Crystals that contain strontium: band gap and mean nearest-neighbour distance

Below are 14 crystals that contain strontium. For each, band gap and mean nearest-neighbour distance were computed with r2SCAN in the unnamed plane-wave code.

| crystal | structure | band gap (eV) | mean nearest-neighbour distance (Å) |
|---|---|---|---|
| SrSn2Sb2 | P-3m1 | 0.000 | 3.0638 |
| SrZn2Sb2 | P-3m1 | 0.000 | 2.8321 |
| Sr6GaBiO2 | P4/mmm | 0.000 | 2.7631 |
| SrCuP | P6_3/mmc | 0.000 | 2.6411 |
| SrCdPF | P4/nmm | 1.710 | 2.5942 |
| SrCd2O3 | Immm | 0.530 | 2.2854 |
| Sr2NbSbO6 | P4/mmm | 0.000 | 2.2035 |
| Sr3TaNb2O9 | P-3m1 | 0.000 | 2.1707 |
| BaSrTi2O6 | Pmma | 2.196 | 2.1273 |
| NaSrLaTeO6 | F-43m | 3.821 | 2.1150 |
| SrZrTiPbO6 | I-4 | 2.878 | 2.1134 |
| SrAlSiH | P3m1 | 0.897 | 2.1116 |
| SrCaZrTiO6 | I-4 | 3.290 | 2.0852 |
| SrMgO4 | I422 | 3.202 | 1.8124 |

Band gap and mean nearest-neighbour distance run in opposite directions, as a rule. A larger band gap mostly comes with a smaller mean nearest-neighbour distance. SrCdPF and Sr3TaNb2O9 go against this. SrCdPF has the larger band gap (1.710 eV against 0.000 eV) but the larger mean nearest-neighbour distance (2.5942 Å against 2.1707 Å). The mean nearest-neighbour distance ranges from 1.8124 Å for SrMgO4 to 3.0638 Å for SrSn2Sb2.